Table of mean nearest-neighbour distance and surface energy for films that contain silver

This table gives mean nearest-neighbour distance and surface energy for 7 films that contain silver. None of these values are measured. They come from PET-OMAD-S+D3(BJ) calculations carried out in UPET.

| crystal | crystal structure | film | mean nearest-neighbour distance (Å) | surface energy (J/m²) |
|---|---|---|---|---|
| NaAgO(110) | I4/mmm | 19.9 Å | 2.12 | 0.64 |
| Ag3PS4(100) | Pmn2_1 | 11.3 Å | 2.20 | 0.68 |
| AgGaS2(110) | I-42d | 12.0 Å | 2.30 | 0.68 |
| AlAgSeS(010) | Cc | 12.2 Å | 2.33 | 0.68 |
| Na2In3AgS6(010) | C2/m | 5.7 Å | 2.55 | 0.92 |
| YAgSe2(11-20) | P3m1 | 6.2 Å | 2.59 | 0.90 |
| AgCl(110) | rock salt | 21.2 Å | 2.66 | 0.69 |

- Crystals with a larger mean nearest-neighbour distance mostly have a higher surface energy as well, though this is a tendency and not a strict rule.
- Compare AgCl(110) with Na2In3AgS6(010). Although AgCl(110) has the larger mean nearest-neighbour distance (2.66 Å versus 2.55 Å), its surface energy of 0.69 J/m² is lower than the 0.92 J/m² of Na2In3AgS6(010).
- Na2In3AgS6(010) has the highest surface energy in the table (0.92 J/m²), and NaAgO(110) the lowest (0.64 J/m²).